### Data for crystals of space group P6_222 that contain silicon: lattice parameter a and Young's modulus

The following table contains calculated values of the lattice parameter a and Young's modulus for 6 crystals of space group P6_222 that contain silicon. The calculations were carried out in UPET with PET-OMAD-S.

| crystal | a (Å) | Young's modulus (GPa) |
|---|---|---|
| SrPt2Si | 6.171 | 118 |
| TaSi2 | 4.764 | 309 |
| MoSi2 | 4.574 | 328 |
| VSi2 | 4.524 | 328 |
| WSi2 | 4.578 | 337 |
| CrSi2 | 4.368 | 345 |

A larger lattice parameter a tends to go with a lower Young's modulus in this table. An exception is found in WSi2 and VSi2: WSi2 has the larger lattice parameter a of the two (4.578 Å against 4.524 Å), yet its Young's modulus is higher than that of VSi2 (337 GPa against 328 GPa).